### Band gap, formation energy and mean nearest-neighbour distance of crystals of space group C2

The data set covers 9 crystals of space group C2. For each of them the table gives the band gap, formation energy and mean nearest-neighbour distance, calculated with r2SCAN in GPAW 26.7.0.

```
crystal	band gap (eV)	formation energy (eV/atom)	mean nearest-neighbour distance (Å)
Ta3NbN4	0.658	-1.29	2.2128
Li2Ga2TeSe3	2.500	-0.97	2.4772
TiWSi2Ge2	0.000	-0.22	2.5344
TiVSi2Ge2	0.000	-0.33	2.5386
Ti2WSi5Ge	0.000	-0.41	2.5415
Ti3NbSi4Ge4	0.000	-0.45	2.5518
HfWSi2Ge2	0.000	-0.19	2.5633
Nb4As3P	0.000	-0.87	2.5861
HfTiSi3Ge	0.000	-0.44	2.6074
```

Most crystals with a higher formation energy come out with a smaller band gap. Against this tendency, the band gap of Li2Ga2TeSe3 (2.500 eV) is larger than that of Ta3NbN4 (0.658 eV), although Li2Ga2TeSe3 has a higher formation energy (-0.97 eV/atom against -1.29 eV/atom).